The table below listed the effective hole mass, formation energy and volume per atom of 7 crystals of space group Immm, all calculated with r2SCAN in the unnamed plane-wave code.

\begin{tabular}{lrrr}
\hline
crystal & hole mass (mₑ) & formation energy (eV/atom) & volume per atom (Å³) \\
\hline
ZrHf2Si4SnO16 & 1.63 & -2.89 & 10.11 \\
SiGeSn2O8 & 1.37 & -2.01 & 10.25 \\
Sc4InN5 & 0.49 & -1.72 & 11.63 \\
Y2Sc3N5 & 0.37 & -2.05 & 12.71 \\
Zr3HfO8 & 1.97 & -3.70 & 12.79 \\
MgPb2TeSe2 & 0.20 & -0.79 & 28.23 \\
Ba2SrS3 & 0.61 & -2.44 & 31.31 \\
\hline
\end{tabular}

- Crystals with a larger effective hole mass mostly had a lower formation energy, though the tendency was not strict.
- One exception was SiGeSn2O8. Its effective hole mass of 1.37 mₑ was larger than the 0.37 mₑ of Y2Sc3N5, but its formation energy of -2.01 eV/atom was higher than the -2.05 eV/atom of Y2Sc3N5.
- Averaged over the 3 crystals that contain oxygen, the formation energy was -2.87 eV/atom. The remaining crystals averaged -1.75 eV/atom.